# Calculated elastic constant C33 and transverse speed of sound for crystals that contain manganese

The table lists the elastic constant C33 and transverse speed of sound of 10 crystals that contain manganese, all calculated with PET-OMat-S in UPET.

| crystal | structure | C33 (GPa) | transverse speed of sound (km/s) |
|---|---|---|---|
| Mn3Ru3AsP2 | P-6 | 238.2 | 3.04 |
| HfTi2MnO6 | R3 | 237.2 | 3.24 |
| MnFe7CoNi5 | P4mm | 228.7 | 3.08 |
| BaCaMn2O6 | P4/mmm | 218.9 | 3.56 |
| MnCrGeP | P3m1 | 199.3 | 3.47 |
| Ti2MnPbO6 | R3 | 161.1 | 2.63 |
| Mn4GeS8 | F-43m | 149.9 | 2.95 |
| MnAlInNi | P4/mmm | 141.6 | 2.80 |
| MnCrTe2 | P4/mmm | 119.9 | 2.06 |
| Na6MnO4 | P6_3mc | 77.2 | 2.74 |

Of all entries, BaCaMn2O6 shows the highest transverse speed of sound (3.56 km/s), while MnCrTe2 shows the lowest transverse speed of sound (2.06 km/s). On the whole, the crystals with the higher transverse speed of sound also have the higher elastic constant C33. Compare BaCaMn2O6 and Mn3Ru3AsP2. The transverse speed of sound of BaCaMn2O6 is higher, 3.56 km/s against 3.04 km/s, but its elastic constant C33 is lower: 218.9 GPa against 238.2 GPa.